Films that contain silicon: ionisation energy and electron affinity

We look at the ionisation energy and electron affinity of 10 films that contain silicon. The numbers are calculated, not measured. The method is LDA, and the program is SIESTA. These calculations use structures that were relaxed with PBEsol.

\begin{tabular}{lrrrr}
\hline
crystal & crystal structure & film & ionisation energy (eV) & electron affinity (eV) \\
\hline
TiSiC2(11-20) & R3m & 7.9 Å & 4.239 & 3.6 \\
NbSi2C3(11-20) & P3m1 & 6.3 Å & 4.313 & 4.3 \\
Si5Sn(010) & Imm2 & 5.9 Å, H-capped & 4.467 & 3.4 \\
SiSn(010) & Amm2 & 16.9 Å, H-capped & 4.474 & 3.8 \\
SiGe2C(11-20) & P3m1 & 7.1 Å & 4.537 & 4.4 \\
Si5Pb(11-20) & P3m1 & 8.0 Å & 4.865 & 4.8 \\
ZnSiN2(11-20) & R-3m & 8.5 Å & 5.504 & 4.0 \\
MgSiP2(010) & Pna2\_1 & 4.0 Å & 5.913 & 4.3 \\
HfSiO4(010) & Cmmm & 9.8 Å & 7.090 & 6.2 \\
SiO2(0001) & P3\_121 & 10.9 Å & 8.653 & 4.9 \\
\hline
\end{tabular}

Of all crystals in the table, HfSiO4(010) has the largest electron affinity, at 6.2 eV. The smallest electron affinity belongs to Si5Sn(010), at 3.4 eV. The electron affinity and the ionisation energy tend to go together. A larger electron affinity mostly comes with a higher ionisation energy. Compare NbSi2C3(11-20) with SiSn(010). The electron affinity of NbSi2C3(11-20) is larger, 4.3 eV against 3.8 eV. But the ionisation energy of NbSi2C3(11-20) is lower, 4.313 eV against 4.474 eV.